For 8 point defects in crystals that contain silicon I calculated the maximum gap near the Fermi level and substitution energy with PBE, using SIESTA 5.4.2. The results are in the table.

| crystal | crystal structure | defect | max. gap near the Fermi level (eV) | substitution energy (eV) |
|---|---|---|---|---|
| SiO2 | P6_322 | Ga-doped, cell of 36 atoms | 5.39 | 5.1 |
| SiC | wurtzite | B-doped, +1.5% biaxial strain in the (0001) plane, cell of 36 atoms | 2.11 | 2.1 |
| ZrHfSi2O8 | I-4 | Ge-doped, cell of 24 atoms | 4.12 | 3.4 |
| SnSiO4 | C222_1 | Sb-doped, cell of 24 atoms | 1.33 | 1.6 |
| Si2PbC3 | Imm2 | P-doped, cell of 30 atoms | 0.38 | 1.4 |
| Si5Ge3 | R3m | Sb-doped, cell of 32 atoms | 0.49 | 1.0 |
| ZrSi5N8 | I-4 | V-doped, cell of 28 atoms | 1.04 | 0.6 |
| SiSn3O8 | Cmmm | F-doped, cell of 24 atoms | 0.30 | -0.5 |

Crystals with a larger maximum gap near the Fermi level mostly had a higher substitution energy as well. V-doped ZrSi5N8 and P-doped Si2PbC3 did not fit this. The maximum gap near the Fermi level of V-doped ZrSi5N8 was larger (1.04 eV against 0.38 eV), but its substitution energy was lower, 0.6 eV against 1.4 eV. Of all the crystals in the table, Ga-doped SiO2 came out with the highest substitution energy, 5.1 eV, while F-doped SiSn3O8 came out with the lowest substitution energy, -0.5 eV.

All defects were treated as neutral, with energies referenced to exchanging atoms with the pure elements.